## Films that contain tin: mean nearest-neighbour distance, minimum direct gap, ionisation energy and surface energy

This covers 9 films that contain tin. For each one the table gives mean nearest-neighbour distance, minimum direct gap, ionisation energy and surface energy, calculated with PBEsol in GPAW.

```
crystal	crystal structure	film	mean nearest-neighbour distance (Å)	minimum direct gap (eV)	ionisation energy (eV)	surface energy (J/m²)
SnPb2TeSe2(100)	Imm2	8.7 Å	2.840	0.519	4.5	0.29
Na2CdSnTe4(100)	I-42m	12.3 Å	2.926	0.809	5.5	0.19
Rb2SnCl6(111)	Fm-3m	17.5 Å	2.677	2.578	6.9	0.06
SnO2(100)	rutile	7.2 Å	2.024	1.819	8.0	1.30
GeSnTe2(010)	Cm	6.5 Å	2.752	0.508	4.5	0.43
GeSnTeSe(110)	P4mm	5.9 Å	2.645	0.869	4.2	0.18
SnS2(110)	I-42d	13.6 Å	2.370	1.450	6.5	0.60
CdSnO3(001)	Pnma	5.5 Å	2.055	1.108	6.3	1.18
Sn3N4(0001)	P6_3/m	6.9 Å	2.057	0.224	5.3	1.39
```

The largest mean nearest-neighbour distance in the table belongs to Na2CdSnTe4(100) (2.926 Å). The smallest belongs to SnO2(100) (2.024 Å). Mean nearest-neighbour distance and surface energy tend to go opposite ways. Where the mean nearest-neighbour distance is larger, the surface energy is usually lower. SnPb2TeSe2(100) and Rb2SnCl6(111) go against this. SnPb2TeSe2(100) has the larger mean nearest-neighbour distance of the two (2.840 Å against 2.677 Å), but its surface energy is higher: 0.29 J/m² against 0.06 J/m².